Crystals that contain carbon: density and volume per atom

Calculations with PBE+D4 in CP2K give the density and volume per atom of the 10 crystals that contain carbon shown in the table. Unlike the other quantities, the mean atomic mass is taken from the formula rather than calculated.

```
crystal      structure  density (g/cm³)  volume per atom (Å³)  mean atomic mass (u)
Sr2Hg2TeC          P-6              7.4                26.670                 119.3
In2TeC             R3m              6.2                24.915                  92.3
Li4Se6CO          P31m              4.1                17.913                  44.1
Li4CS6O           P31m              2.3                15.210                  20.7
SiC        zinc blende              3.3                10.232                  20.0
SiC            WC type              3.8                 8.821                  20.0
SiC                 Cm              3.1                10.853                  20.0
NaLiCO3           C2/m              2.3                10.948                  15.0
Li2CO3            C2/m              2.3                 9.058                  12.3
Li2CO3            C2/c              2.0                10.030                  12.3
```

A higher mean atomic mass tends to go with a larger volume per atom. Although the mean atomic mass of SiC (zinc blende) is higher than that of NaLiCO3 (20.0 u against 15.0 u), its volume per atom is smaller (10.232 Å³ against 10.948 Å³). For the 3 crystals that contain silicon, the mean volume per atom is 9.969 Å³, against 16.392 Å³ for the others. The volume per atom ranges from 8.821 Å³ for SiC (WC type) to 26.670 Å³ for Sr2Hg2TeC.